# Point defects in crystals that contain sulfur: defect formation energy and gap between filled and empty levels

The defect formation energy and gap between filled and empty levels given here for 10 point defects in crystals that contain sulfur are computed values. They come from PBEsol calculations carried out with Quantum ESPRESSO 7.5.

| crystal | crystal structure | defect | defect formation energy (eV) | gap between filled and empty levels (eV) |
|---|---|---|---|---|
| Hg3TeS2 | P3m1 | S-on-Te antisite, cell of 24 atoms | −0.25 | 0.00 |
| Ag3AsS3 | R3c | Ag vacancy, cell of 27 atoms | 0.20 | 0.00 |
| AgPS3 | C2/m | S-on-Ag antisite, cell of 30 atoms | 1.21 | 0.05 |
| AgAsS2 | R-3 | S-on-As antisite, cell of 24 atoms | 1.27 | 0.00 |
| Cd4Te2SeS | R3m | Cd interstitial, cell of 33 atoms | 1.68 | 0.00 |
| TiSn3S8 | R-3m | Sn vacancy, cell of 23 atoms | 1.96 | 0.82 |
| ZnS | R3m | Zn vacancy (site 1 of 5), cell of 29 atoms | 2.43 | 0.00 |
| Cd5Te2SeS2 | R3m | S vacancy (site 2 of 2), cell of 29 atoms | 2.76 | 0.45 |
| SnSeS | – | Sn vacancy (next to 4 S and 2 Se), sheet, cell of 26 atoms | 3.33 | 1.30 |
| PdPtS4 | – | Pt vacancy, sheet, cell of 35 atoms | 4.14 | 0.57 |

Crystals with a larger gap between filled and empty levels tend to have a higher defect formation energy. The trend is not strict. An example against the trend is the S-on-Ag antisite in AgPS3. Its gap between filled and empty levels of 0.05 eV exceeds the 0.00 eV of the Zn vacancy in ZnS. Its defect formation energy of 1.21 eV is nonetheless lower than that of the Zn vacancy in ZnS, which is 2.43 eV. Of the crystals listed, 3 contain silver. These have a mean gap between filled and empty levels of 0.02 eV, compared with 0.45 eV for the remainder.

Only neutral defects are included. Their energies assume that atoms are exchanged with the pure elements.